The density and volume per atom given here for 15 crystals of space group P-3m1 that contain arsenic are results of PET-MAD-S 1.6 calculations carried out with UPET 0.3.1.

```
crystal     density (g/cm³)  volume per atom (Å³)
Na3AsP2H18              1.7                  9.14
CaMg2As2                3.4                 23.32
Mg3As2                  3.5                 21.15
Al2AsP                  3.9                 17.10
CaBe2As2                3.9                 17.68
MgBe2As2                4.0                 15.93
BaMg2As2                4.1                 27.09
GaAl3As4                5.0                 18.51
AlIn2AsP2               5.5                 19.80
As2O3                   5.7                 11.56
CaCd2As2                5.7                 24.21
SrCd2As2                5.9                 25.83
BaCd2As2                6.1                 27.68
CoNiAs2                 8.1                 13.72
NbMoAs2                 8.3                 16.88
```

Sorting by the volume per atom does not bring the density into any recognisable order. Mean atomic mass in u, divided by volume per atom in Å³ and multiplied by 1.6605, gives the density in g/cm³. Despite almost equal values of volume per atom, 17.10 Å³ for Al2AsP and 16.88 Å³ for NbMoAs2, the density is 3.9 g/cm³ for the one and 8.3 g/cm³ for the other. Among the crystals listed, the density is highest for NbMoAs2 at 8.3 g/cm³ and lowest for Na3AsP2H18 at 1.7 g/cm³.